Comparing electron affinity and mean nearest-neighbour distance across films that contain copper

The table below lists the electron affinity and mean nearest-neighbour distance of 15 films that contain copper, and every value in it was calculated with PBEsol in Quantum ESPRESSO.

| crystal | crystal structure | film | electron affinity (eV) | mean nearest-neighbour distance (Å) |
|---|---|---|---|---|
| Sr4CoCuN4(100) | C2/m | 12.4 Å | 1.92 | 2.08 |
| Ba2CuO3(010) | Immm | 8.2 Å | 2.46 | 2.13 |
| ScAlCu2O4(010) | C2/m | 6.1 Å | 2.55 | 1.84 |
| RbKCu2O4(010) | Amm2 | 11.7 Å | 3.43 | 2.03 |
| Cu2S(001) | P4_32_12 | 5.2 Å | 3.58 | 2.16 |
| Cu5I2Cl3(110) | – | 9 Å, I at the surface | 3.79 | 2.31 |
| CuAgS(010) | Pnma | 5.9 Å | 3.99 | 2.24 |
| InCu3O2(0001) | R-3m | 13.0 Å | 4.12 | 1.93 |
| AlInCu2O4(11-20) | P-3m1 | 4.6 Å | 4.13 | 1.85 |
| CuCl(110) | – | 9 Å, Cl at the surface | 4.13 | 2.25 |
| Cu2GeSe3(100) | Imm2 | 4.0 Å | 4.23 | 2.32 |
| Cu2O(111) | Pn-3m | 9.7 Å | 4.28 | 1.83 |
| InCuSe2(110) | I-42d | 6.1 Å | 4.53 | 2.40 |
| GaInCu2O4(10-10) | P-3m1 | 8.2 Å | 4.66 | 1.89 |
| CdCu2SnO4(010) | C2/m | 6.5 Å | 4.67 | 1.90 |

Of all the crystals listed, CdCu2SnO4(010) has the largest electron affinity (4.67 eV) and Sr4CoCuN4(100) the smallest (1.92 eV). It is worth checking whether the mean nearest-neighbour distance and the electron affinity are related, but in this table there is no clear connection between them. The mean electron affinity is 4.36 eV for the 4 crystals that contain indium and 3.55 eV for the crystals that remain.